## Crystals of the CdI2 type: density and volume per atom

Calculations with PBEsol+D3(BJ)+ATM, carried out in GPAW, provide the density and volume per atom of the 7 crystals of the CdI2 type listed in the table below. The mean atomic mass requires no calculation. It is obtained from the formula of each crystal.

```
crystal  density (g/cm³)  mean atomic mass (u)  volume per atom (Å³)
Ta2N               16.05                125.30                  13.0
PtSe2              10.33                117.67                  18.9
TiTe2               7.14                101.02                  23.5
PtS2                8.80                 86.40                  16.3
MgBr2               4.07                 61.37                  25.1
CdO2                7.02                 48.14                  11.4
Ti2O                5.31                 37.24                  11.7
```

Of the crystals in the table, Ta2N has the highest density (16.05 g/cm³) and MgBr2 the lowest (4.07 g/cm³). On the whole, the density is higher where the mean atomic mass is higher. Compared with PtS2, TiTe2 has the higher mean atomic mass (101.02 u against 86.40 u) and nevertheless the lower density (7.14 g/cm³ against 8.80 g/cm³), contrary to the tendency. Since density is the mean atomic mass divided by the volume per atom, heavier atoms can be offset by a larger volume. This is the case for TiTe2, whose volume per atom of 23.5 Å³ exceeds the 16.3 Å³ of PtS2, so that TiTe2 is the less dense crystal.